Ionisation energy and minimum direct gap of films that contain lithium

The ionisation energy and minimum direct gap of 7 films that contain lithium were computed with HSE06@PBE in GPAW. The table collects the results. Before these calculations, the structures were relaxed with r2SCAN.

| crystal | crystal structure | film | ionisation energy (eV) | minimum direct gap (eV) |
|---|---|---|---|---|
| Li4PH(001) | I4_1/a | 6.0 Å | 3.8 | 2.3 |
| Li4HN(110) | I4_1/a | 5.1 Å | 4.1 | 2.7 |
| Li2S(11-20) | P6_3/mmc | 7.8 Å | 5.8 | 4.3 |
| Li2Se(110) | antifluorite | 8.5 Å | 5.8 | 4.0 |
| LiGaSe2(110) | I-42d | 6.2 Å | 6.5 | 3.4 |
| CaLi2SiO4(100) | I-42m | 7.6 Å | 8.2 | 5.4 |
| LiF(110) | rock salt | 12.9 Å | 9.0 | 8.0 |

In general, a larger minimum direct gap goes with a higher ionisation energy, with some exceptions. The tendency does not hold for Li2S(11-20) and LiGaSe2(110). Although the minimum direct gap of Li2S(11-20) is larger (4.3 eV against 3.4 eV), its ionisation energy is lower (5.8 eV against 6.5 eV).